# Films that contain lutetium and their calculated mean nearest-neighbour distance and electron affinity

For 11 films that contain lutetium, the mean nearest-neighbour distance and electron affinity listed here were obtained from calculations with PBEsol, carried out in VASP.

```
crystal            crystal structure    film  mean nearest-neighbour distance (Å)  electron affinity (eV)
LuYO3(11-20)                    P3m1   5.4 Å                               2.1044                    1.63
LaLuY2O6(010)                     Cm   3.6 Å                               2.1331                    1.88
LuF3(10-10)                    P-3m1  16.5 Å                               2.1523                    2.02
LaLuCO(11-20)                    R3m   3.6 Å                               2.1716                    2.09
Lu2O3(0001)                    P-3m1  16.9 Å                               2.1959                    2.64
LuN(001)                   rock salt  14.1 Å                               2.2944                    3.33
LuCuS2(11-20)                   P3m1   7.6 Å                               2.3166                    3.05
LuNiP(110)              half-Heusler   4.1 Å                               2.3743                    3.17
LuZnCuAs2(11-20)                P3m1   4.0 Å                               2.4766                    3.46
Lu2S3(0001)                     R-3c   6.0 Å                               2.4977                    3.07
LuScNi2Sb2(11-20)                R3m   8.6 Å                               2.5442                    3.73
```

Taken as a whole, the table shows a larger mean nearest-neighbour distance for crystals whose electron affinity is larger. Compare LuN(001) and Lu2S3(0001): the electron affinity is larger for LuN(001) (3.33 eV against 3.07 eV), whereas the mean nearest-neighbour distance of LuN(001) is smaller (2.2944 Å against 2.4977 Å). This does not follow the tendency. The mean nearest-neighbour distance ranges from 2.1044 Å for LuYO3(11-20) to 2.5442 Å for LuScNi2Sb2(11-20).